### Point defects in crystals that contain phosphorus and their maximum shift of a host atom, defect formation energy and outward shift of the neighbours

Here we collect 9 point defects in crystals that contain phosphorus. For each one the table gives the maximum shift of a host atom, defect formation energy and outward shift of the neighbours, calculated with PBEsol using VASP.

```
crystal     crystal structure                                                                                              defect  max. shift of a host atom (Å)  defect formation energy (eV)  mean outward shift of neighbours (Å)
B6PN5                      R3                                                     P-on-B antisite (site 1 of 4), cell of 48 atoms                            0.3                         6.508                                 0.267
TiP                  P6_3/mmc                                                           P vacancy (site 2 of 2), cell of 31 atoms                            0.0                         3.706                                 0.026
AlGa5P6                    Pm                                                          Ga vacancy (site 4 of 5), cell of 23 atoms                            0.2                         4.173                                -0.120
GaIn3As3P                Pmm2                                          Ga-on-In antisite (next to 3 As and 1 P), cell of 32 atoms                            0.1                        -0.209                                -0.139
AlGaInP3                   Cm  P vacancy (next to 1 Al, 2 Ga and 1 In), +1.6% biaxial strain in the (100) plane, cell of 35 atoms                            0.7                         3.235                                -0.139
Ga4In2AsP5                 Pm                                                           P vacancy (site 5 of 5), cell of 23 atoms                            0.4                         2.491                                -0.146
GaAlP2                   P3m1                                                           P vacancy (site 6 of 6), cell of 35 atoms                            0.3                         3.398                                -0.224
Ga2PN                    P3m1                                                     N-on-P antisite (site 2 of 3), cell of 36 atoms                            0.4                        -0.779                                -0.295
In6SbAs2P3              P-4m2                                                          In vacancy (site 2 of 3), cell of 23 atoms                            1.2                         2.298                                -0.504
```

Among these crystals, the P-on-B antisite in B6PN5 has the highest defect formation energy (6.508 eV) and the N-on-P antisite in Ga2PN the lowest (-0.779 eV). On the whole, a higher defect formation energy goes with a larger outward shift of the neighbours in this table. Expect some exceptions. Not every pair follows this. For the P vacancy in GaAlP2 the defect formation energy is 3.398 eV and the outward shift of the neighbours is -0.224 Å. For the Ga-on-In antisite in GaIn3As3P they are -0.209 eV and -0.139 Å. So the higher defect formation energy here comes with the smaller outward shift of the neighbours. Crystals that contain gallium (6 of them) have a mean defect formation energy of 2.051 eV, whereas the other crystals average 4.171 eV.

For the defect energies, atoms are exchanged with the pure elements, and the defects are neutral.